For 11 crystals of the Cu3Au type, the minimum optical phonon frequency, mean nearest-neighbour distance and maximum zone-centre phonon frequency without LO shift were calculated in MACE with MACE-MPA-0, and the table collects the results.

```
crystal,min. optical phonon at Γ (cm⁻¹),mean nearest-neighbour distance (Å),"max. phonon at Γ, no LO shift (cm⁻¹)"
AgBi3,-33.7,3.446,45.91
InSn3,25.9,3.386,96.92
AlIn3,56.4,3.264,137.97
GaIr3,55.8,2.745,167.65
NiAg3,101.4,2.845,170.90
InIr3,66.4,2.816,175.14
Ti3Sn,128.2,2.942,187.29
AlIr3,65.1,2.734,206.05
TiPd3,146.2,2.776,215.37
FeCu3,150.9,2.585,226.27
TaCo3,140.7,2.584,230.63
```

For mean nearest-neighbour distance, the extremes were AgBi3 at 3.446 Å and TaCo3 at 2.584 Å. On the whole, the maximum zone-centre phonon frequency without LO shift fell as the mean nearest-neighbour distance rose, though not in every case.

One exception was Ti3Sn: its mean nearest-neighbour distance was larger than that of GaIr3 (2.942 Å against 2.745 Å), yet its maximum zone-centre phonon frequency without LO shift was higher (187.29 cm⁻¹ against 167.65 cm⁻¹). In the series AlIr3 2.734 Å, GaIr3 2.745 Å, InIr3 2.816 Å, where one element moved down its group, the mean nearest-neighbour distance rose at each step.

Imaginary phonon frequencies were written as negative values in the table. Such a value indicated that the structure, in this form, was not stable.